# Crystals of two elements: computed density, mean nearest-neighbour distance and formation energy

The following density, mean nearest-neighbour distance and formation energy of 6 crystals of two elements were calculated with VASP 6.6.1 at the SCAN+rVV10 level. Mean atomic masses are taken from the formulas, not from the calculations.

```
crystal            density (g/cm³)  mean atomic mass (u)  mean nearest-neighbour distance (Å)  formation energy (eV/atom)
CoSn2 (I4/mcm)                9.24                    99                                 2.70                      0.0390
V4C3 (Cmmm)                   5.81                    34                                 2.01                     -0.6045
YN (P6_3/mmc)                 5.02                    51                                 2.31                     -1.9683
IrO2 (rutile)                11.76                    75                                 1.95                     -0.9645
TiN (zinc blende)             4.29                    31                                 1.98                     -1.7233
Sb2Te5 (C2/m)                 5.90                   126                                 2.93                      0.0486
```

Sb2Te5 has the largest mean nearest-neighbour distance in the table (2.93 Å), and IrO2 has the smallest mean nearest-neighbour distance (1.95 Å). The mean nearest-neighbour distance tends to follow the mean atomic mass: a higher mean atomic mass usually comes with a larger mean nearest-neighbour distance. IrO2 and V4C3 go against this tendency: IrO2 has the higher mean atomic mass (75 u against 34 u), yet its mean nearest-neighbour distance is smaller (1.95 Å against 2.01 Å).